**Densities of states near the Fermi level of crystals of space group P3m1**

For 10 crystals of space group P3m1, the table reports the densities of states near the Fermi level, computed at the PBE level in FLEUR MaX-R8.1. All calculations start from structures previously relaxed with PBEsol. Mean atomic masses are included for reference. They follow from the formula of each crystal.

| crystal | DOS within 0.2 eV of the Fermi level (states/eV per atom) | mean atomic mass (u) |
|---|---|---|
| Ti2NiCN2 | 0.51 | 32.41 |
| CaGaAgSb2 | 0.28 | 92.24 |
| HfSi2SnC2 | 0.40 | 62.90 |
| CuAuSnBi | 0.43 | 147.05 |
| ZrTiWN3 | 0.45 | 60.83 |
| CuAg2Sn | 0.35 | 99.50 |
| Ti2NbCN2 | 0.38 | 38.11 |
| TiSnTe | 0.62 | 98.06 |
| PtRhMo2 | 1.08 | 122.47 |
| Ti2VCN2 | 0.44 | 31.12 |

PtRhMo2 shows the highest density of states near the Fermi level in the set, 1.08 states/eV per atom, while CaGaAgSb2 shows the lowest, 0.28 states/eV per atom. The values of the mean atomic mass and of the density of states near the Fermi level appear unrelated across these crystals.